**Mean nearest-neighbour distance, bulk modulus, maximum zone-centre phonon frequency without LO shift and Young's modulus in a set of crystals that contain antimony**

This brief collects calculated values of mean nearest-neighbour distance, bulk modulus, maximum zone-centre phonon frequency without LO shift and Young's modulus for 13 crystals that contain antimony. All calculations were done with PET-MAD-S 1.6 in UPET.

| crystal | structure | mean nearest-neighbour distance (Å) | bulk modulus (GPa) | max. phonon at Γ, no LO shift (cm⁻¹) | Young's modulus (GPa) |
|---|---|---|---|---|---|
| B4SbAsP2 | Cm | 2.006 | 140.71 | 766.28 | 282 |
| Al4Ga4SbP7 | Pm | 2.377 | 74.84 | 449.09 | 112 |
| GaPd2Sb | Pmn2_1 | 2.587 | 106.52 | 199.95 | 100 |
| Pt5PbSb | P4/mmm | 2.804 | 150.66 | 162.02 | 89 |
| AlInBSb3 | Cm | 2.449 | 58.49 | 530.82 | 84 |
| InCu2Sb | P-6m2 | 2.596 | 82.89 | 218.78 | 71 |
| Ga6InSb7 | R3m | 2.666 | 46.70 | 221.81 | 67 |
| Al2GaIn3Sb3As3 | Cm | 2.611 | 51.44 | 306.89 | 66 |
| AlGa2Sb2N | I-4m2 | 2.370 | 68.38 | 404.99 | 65 |
| Al5In3Sb8 | P3m1 | 2.709 | 48.35 | 319.62 | 63 |
| K2Sn2SbP | P3m1 | 2.985 | 27.58 | 271.14 | 43 |
| CdSb2 | Pna2_1 | 2.810 | 38.47 | 180.98 | 41 |
| LiAg4Sb2 | R-3m | 2.848 | 45.30 | 248.36 | 23 |

The mean nearest-neighbour distance is largest for K2Sn2SbP and smallest for B4SbAsP2, with values of 2.985 Å and 2.006 Å. Crystals with a larger mean nearest-neighbour distance tend to have a lower Young's modulus. One exception is Pt5PbSb. Its mean nearest-neighbour distance of 2.804 Å is larger than the 2.370 Å of AlGa2Sb2N, but its Young's modulus, 89 GPa, is higher than that of AlGa2Sb2N, 65 GPa.